### Table: elastic constant C33 and elastic constant C13 for crystals of space group P3m1

For 13 crystals of space group P3m1 we calculated the elastic constant C33 and elastic constant C13 with PET-OMAD-S in UPET, and the results are in the table below.

| crystal | C33 (GPa) | C13 (GPa) |
|---|---|---|
| HfTa2CN2 | 386.1 | 218.4 |
| MgHgTe2 | 60.8 | 25.4 |
| In2AsP | 112.1 | 34.0 |
| Al2InSbP2 | 131.7 | 39.1 |
| Ba2NiPtS6 | 24.6 | 15.1 |
| Al3Ga5As5P3 | 148.6 | 31.4 |
| GaInAsN | 181.8 | 43.1 |
| AlIn2Sb2P | 95.7 | 29.1 |
| ZnCd4HgTe4Se2 | 74.1 | 30.0 |
| Ga3In2AuBi6 | 61.1 | 31.9 |
| VAlC2 | 310.5 | 91.5 |
| Al5GaSb2As4 | 121.6 | 32.2 |
| CdHgTeS | 75.2 | 35.3 |

The elastic constant C33 ranges from 24.6 GPa for Ba2NiPtS6 up to 386.1 GPa for HfTa2CN2. On the whole, the elastic constant C13 and the elastic constant C33 go up together: a higher elastic constant C13 tends to come with a higher elastic constant C33. CdHgTeS and Al3Ga5As5P3 do not follow this. The elastic constant C13 of CdHgTeS is higher (35.3 GPa versus 31.4 GPa), but its elastic constant C33 of 75.2 GPa is lower than the 148.6 GPa of Al3Ga5As5P3.

A word of caution: some of these crystals exist only on paper, and calculations of this kind can't tell us which ones can be made.